This entry collects the volume per atom and minimum optical phonon frequency of 7 crystals of two elements. The values are results of r2SCAN calculations performed with the unnamed code.

```
crystal	structure	volume per atom (Å³)	min. optical phonon at Γ (cm⁻¹)
SiGe	P3m1	21.36	62
ZrSn2	Cmcm	23.11	70
Zr3Ag	Cu3Au type	21.28	102
La2O3	R-3c	17.63	111
Ga2O3	C2/m	10.50	111
Ti3Sn	Cu3Au type	17.91	161
RuO2	rutile	10.39	182
```

The values of volume per atom lie between 10.39 Å³, found for RuO2, and 23.11 Å³, found for ZrSn2. A tendency is apparent: the minimum optical phonon frequency is mostly lower in those crystals where the volume per atom is larger. Compare Ti3Sn and Ga2O3: the volume per atom is larger for Ti3Sn (17.91 Å³ against 10.50 Å³), whereas the minimum optical phonon frequency of Ti3Sn is higher (161 cm⁻¹ against 111 cm⁻¹). This does not follow the tendency. Of the crystals listed, 3 contain oxygen. Their mean volume per atom is 12.84 Å³, compared with 20.91 Å³ for the others. Although the volume per atom of La2O3 (17.63 Å³) is close to that of Ti3Sn (17.91 Å³), their minimum optical phonon frequencies differ markedly: 111 cm⁻¹ against 161 cm⁻¹.